This table covers 8 arsenic vacancies and gives maximum shift of a host atom and outward shift of the neighbours for each. The values come from PET-OMat-S calculations run in UPET.

| crystal | crystal structure | defect | max. shift of a host atom (Å) | mean outward shift of neighbours (Å) |
|---|---|---|---|---|
| Zr2As3Se | P4mm | As vacancy (8-fold site), cell of 23 atoms | 0.174 | −0.07 |
| AlAs | wurtzite | As vacancy, cell of 47 atoms | 0.217 | −0.18 |
| Ga3BAs4 | P3m1 | As vacancy (site 3 of 4), cell of 31 atoms | 0.365 | 0.36 |
| Al2Ga2InAs5 | R3m | As vacancy (next to 1 Al and 3 In), cell of 29 atoms | 0.409 | −0.26 |
| In7As6P | R3 | As vacancy (site 2 of 2), cell of 27 atoms | 0.432 | −0.16 |
| Al2GaAs2P | P3m1 | As vacancy (next to 3 Al and 1 Ga), cell of 23 atoms | 0.544 | −0.16 |
| AlGa2As3 | P-4m2 | As vacancy (site 3 of 3), cell of 23 atoms | 0.886 | −0.14 |
| In4Sb2AsP | Pm | As vacancy, cell of 31 atoms | 1.007 | −0.11 |

The largest outward shift of the neighbours belongs to the As vacancy in Ga3BAs4 (0.36 Å), and the smallest outward shift of the neighbours to the As vacancy in Al2Ga2InAs5 (−0.26 Å). In this table the maximum shift of a host atom neither rises nor falls with the outward shift of the neighbours in any clear way. Averaged over the 4 crystals that contain aluminium, the outward shift of the neighbours is −0.18 Å. Over all other crystals it is 0.00 Å.